Density of states near the Fermi level, distance to the site's neighbours and change in volume per atom of point defects in crystals that contain titanium

What follows is a table of density of states near the Fermi level, distance to the site's neighbours and change in volume per atom for 17 point defects in crystals that contain titanium, computed with HISS in the unnamed code.

| crystal | crystal structure | defect | DOS within 0.4 eV of the Fermi level (states/eV per atom) | mean distance to neighbours (Å) | change in volume (%) |
|---|---|---|---|---|---|
| Ti2AlN | P6_3/mmc | 25% Si | 0.309 | 2.7924 | -1.63 |
| Ti2Cu | I4/mmm | 20% Ni | 0.363 | 2.7455 | -1.19 |
| Ti | hcp | Rh-doped, cell of 36 atoms | 0.646 | 2.8631 | -0.86 |
| Ti4Co7Ge6 | Im-3m | Ga-doped, cell of 34 atoms | 0.550 | 2.3880 | 0.02 |
| Ti2O | CdI2 type | 5.56% N | 0.228 | 2.0864 | 0.04 |
| Ti2SbP | P6_3/mmc | Sn-doped, cell of 32 atoms | 0.345 | 2.8126 | 0.12 |
| Ti2AlC | P6_3/mmc | Nb-doped, cell of 32 atoms | 0.263 | 2.1324 | 0.34 |
| TiPt3 | Cu3Au type | Mo-doped, cell of 32 atoms | 0.258 | 2.7826 | 0.45 |
| Ti10Si3Ge3 | P-62m | Ga-doped, cell of 32 atoms | 0.387 | 2.7423 | 0.56 |
| Ti5Sn3 | P6_3/mcm | Zr-doped, cell of 32 atoms | 0.447 | 3.2147 | 0.98 |
| Ti5Si3 | P6_3/mcm | Sb-doped, cell of 48 atoms | 0.389 | 2.7812 | 1.18 |
| Ti6SiGe2 | P-62m | Sb-doped, cell of 54 atoms | 0.432 | 2.6666 | 1.31 |
| TiAl2 | I4_1/amd | Hg-doped, cell of 24 atoms | 0.299 | 2.8352 | 1.35 |
| Ti2O3 | R-3c | 16.7% F | 0.205 | 2.2669 | 1.40 |
| Ti5Se4 | I4/m | Te-doped, cell of 27 atoms | 0.481 | 2.7404 | 1.49 |
| TiCo2 | cubic Laves | Ir-doped, cell of 24 atoms | 0.796 | 2.3877 | 2.16 |
| TiAl3 | I4/mmm | 8.33% In | 0.273 | 2.8970 | 2.97 |

TiAl3 with 8.33% In has the largest change in volume per atom in the table, at 2.97 %. The smallest change in volume per atom belongs to Ti2AlN with 25% Si, at -1.63 %. In this table the change in volume per atom and the density of states near the Fermi level show no clear relation to each other.